**Comparing crystals of space group Amm2 by maximum zone-centre phonon frequency without LO shift, minimum optical phonon frequency and formation energy**

The table below lists the maximum zone-centre phonon frequency without LO shift, minimum optical phonon frequency and formation energy of 7 crystals of space group Amm2. All values were calculated with SevenNet-0 in SevenNet.

```json
[
  {"crystal": "KScTi2O6", "max. phonon at Γ, no LO shift (cm⁻¹)": 744.22, "min. optical phonon at Γ (cm⁻¹)": -95, "formation energy (eV/atom)": -2.93},
  {"crystal": "NaLiTa2O6", "max. phonon at Γ, no LO shift (cm⁻¹)": 869.02, "min. optical phonon at Γ (cm⁻¹)": -179, "formation energy (eV/atom)": -2.66},
  {"crystal": "BaCaRu2O6", "max. phonon at Γ, no LO shift (cm⁻¹)": 594.24, "min. optical phonon at Γ (cm⁻¹)": -67, "formation energy (eV/atom)": -1.73},
  {"crystal": "NaLaPb2O6", "max. phonon at Γ, no LO shift (cm⁻¹)": 586.04, "min. optical phonon at Γ (cm⁻¹)": -135, "formation energy (eV/atom)": -1.57},
  {"crystal": "Hf2VRu3Si3", "max. phonon at Γ, no LO shift (cm⁻¹)": 429.67, "min. optical phonon at Γ (cm⁻¹)": 85, "formation energy (eV/atom)": -0.83},
  {"crystal": "Fe3Co7", "max. phonon at Γ, no LO shift (cm⁻¹)": 284.34, "min. optical phonon at Γ (cm⁻¹)": 64, "formation energy (eV/atom)": -0.02},
  {"crystal": "Ag2Au2SeS", "max. phonon at Γ, no LO shift (cm⁻¹)": 255.98, "min. optical phonon at Γ (cm⁻¹)": 26, "formation energy (eV/atom)": 0.02}
]
```

The highest formation energy in the table belongs to Ag2Au2SeS (0.02 eV/atom), and the lowest to KScTi2O6 (−2.93 eV/atom). In this table, a higher maximum zone-centre phonon frequency without LO shift mostly goes along with a lower formation energy. One exception is NaLiTa2O6 compared with KScTi2O6: its maximum zone-centre phonon frequency without LO shift is higher, 869.02 cm⁻¹ against 744.22 cm⁻¹, but its formation energy of −2.66 eV/atom is higher than the −2.93 eV/atom of KScTi2O6. Taken together, the 4 crystals in the table that contain oxygen have a mean formation energy of −2.22 eV/atom. For the other crystals, the mean is −0.28 eV/atom. A frequency below zero in the phonon table is the usual way of writing an imaginary frequency, and it signals that the structure is not stable in this form.